We calculated band gap and effective electron mass for 10 crystals that contain aluminium. The method was PBE, and the program was SIESTA. All structures come from an earlier relaxation with PBEsol. The formula of each crystal fixes its mean atomic mass. The calculations play no part in it.

```json
[
  {"crystal": "ScAlO3", "structure": "R3c", "band gap (eV)": 4.78, "mean atomic mass (u)": 24.0, "electron mass (mₑ)": 3.284},
  {"crystal": "MgAl3GaCdO8", "structure": "R3m", "band gap (eV)": 3.20, "mean atomic mass (u)": 29.7, "electron mass (mₑ)": 0.313},
  {"crystal": "Sc4AlGa3O12", "structure": "R3", "band gap (eV)": 4.00, "mean atomic mass (u)": 30.4, "electron mass (mₑ)": 0.555},
  {"crystal": "ScAl2InO6", "structure": "P-3m1", "band gap (eV)": 2.98, "mean atomic mass (u)": 31.0, "electron mass (mₑ)": 0.459},
  {"crystal": "Y3Al5N8", "structure": "Cm", "band gap (eV)": 1.88, "mean atomic mass (u)": 32.1, "electron mass (mₑ)": 0.292},
  {"crystal": "AlGa2InO6", "structure": "R3", "band gap (eV)": 2.65, "mean atomic mass (u)": 37.7, "electron mass (mₑ)": 0.250},
  {"crystal": "Y2Al2InN5", "structure": "R3m", "band gap (eV)": 0.66, "mean atomic mass (u)": 41.7, "electron mass (mₑ)": 0.369},
  {"crystal": "AlGaIn2O6", "structure": "P-6m2", "band gap (eV)": 1.87, "mean atomic mass (u)": 42.2, "electron mass (mₑ)": 0.235},
  {"crystal": "ZrAl2PbO6", "structure": "P4/mmm", "band gap (eV)": 1.88, "mean atomic mass (u)": 44.8, "electron mass (mₑ)": 0.701},
  {"crystal": "AlGaIn6N8", "structure": "Cm", "band gap (eV)": 0.55, "mean atomic mass (u)": 56.1, "electron mass (mₑ)": 0.134}
]
```

For the effective electron mass, AlGaIn6N8 marks the low end of the table and ScAlO3 the high end. On the whole, the band gap follows the effective electron mass upward. ZrAl2PbO6 and MgAl3GaCdO8 go against the tendency. The effective electron mass is larger for ZrAl2PbO6, at 0.701 mₑ against 0.313 mₑ. Its band gap is still smaller, at 1.88 eV against 3.20 eV. The band gaps here come from PBE. They are usually smaller than measured values.